Maximum gap near the Fermi level and maximum atomic spin moment of point defects in crystals that contain oxygen

All values in the following table come from PBEsol calculations in SIESTA and give the maximum gap near the Fermi level and maximum atomic spin moment of 15 point defects in crystals that contain oxygen. These calculations start from structures that had already been relaxed with r2SCAN.

| crystal | crystal structure | defect | max. gap near the Fermi level (eV) | max. spin moment of an atom (μB) |
|---|---|---|---|---|
| YAlO3 | R-3c | 8.33% N | 3.793 | 0.7 |
| ZrO2 | P4_2/nmc | Na-doped, cell of 24 atoms | 3.424 | 0.3 |
| Y2Zr2O7 | Fd-3m | Y vacancy, cell of 43 atoms | 2.914 | 0.2 |
| MgO2 | Pa-3 | Sc-doped, cell of 48 atoms | 2.694 | 0.2 |
| BaO2 | I4/mmm | K-doped, cell of 24 atoms | 2.197 | 0.1 |
| CaMo2PbO8 | I-4 | 6.25% Cl | 2.062 | 0.7 |
| LaAlO3 | R-3c | 7.14% Ru | 1.922 | 0.7 |
| MgZn2O3 | R3 | Zn vacancy (site 2 of 2), cell of 23 atoms | 1.850 | 0.4 |
| SrWO4 | I4_1/a | W vacancy, cell of 23 atoms | 1.694 | 1.5 |
| Al2Ga2SiO8 | Cm | 12.5% N | 1.583 | 0.8 |
| SrTiO3 | I4/mcm | Mn-doped, cell of 40 atoms | 1.445 | 2.6 |
| InGaZnO4 | R3m | Sr-doped, cell of 28 atoms | 1.414 | 0.1 |
| Na2TaO3 | C2/m | Pb-doped, cell of 36 atoms | 1.268 | 0.1 |
| LaGaO3 | R-3c | 16.7% P | 1.096 | 0.6 |
| TiGeO4 | Cmmm | 6.25% N | 0.855 | 0.7 |

The maximum gap near the Fermi level does not follow the maximum atomic spin moment in any recognisable pattern across this set.